This section reports the formation energy, density and mean nearest-neighbour distance of 10 crystals that contain iridium. The values were calculated with VASP, using r2SCAN+rVV10.

```
crystal,structure,formation energy (eV/atom),density (g/cm³),mean nearest-neighbour distance (Å)
CuIr,P4/mmm,0.270,16.330,2.629
AgPt2IrMo4,Pmm2,-0.106,14.694,2.735
Co2NiIrGe4,Pm,-0.210,10.021,2.360
LiIr2Sn,Heusler,-0.342,14.553,2.664
PtIrGe2,Pmn2_1,-0.469,13.961,2.467
AlGa3Ir4,Im-3m,-0.603,15.257,2.609
Al4CoNi2Ir,Pmmm,-0.731,8.215,2.477
HfInIrRu,F-43m,-0.732,14.736,2.779
ZrZnIr2,Heusler,-0.753,14.411,2.726
Al3GaIr4,Im-3m,-0.900,14.182,2.595
```

The densities roughly follow the mean nearest-neighbour distances, with the higher densities found mostly among the crystals of larger mean nearest-neighbour distance. This does not hold for AgPt2IrMo4 compared with CuIr. With a larger mean nearest-neighbour distance, 2.735 Å versus 2.629 Å, AgPt2IrMo4 nonetheless has a lower density, 14.694 g/cm³ versus 16.330 g/cm³. Of the crystals listed, CuIr has the highest density, 16.330 g/cm³, and Al4CoNi2Ir has the lowest density, 8.215 g/cm³. PtIrGe2 and Al4CoNi2Ir have nearly the same mean nearest-neighbour distance (2.467 Å and 2.477 Å) but clearly different densities (13.961 g/cm³ and 8.215 g/cm³).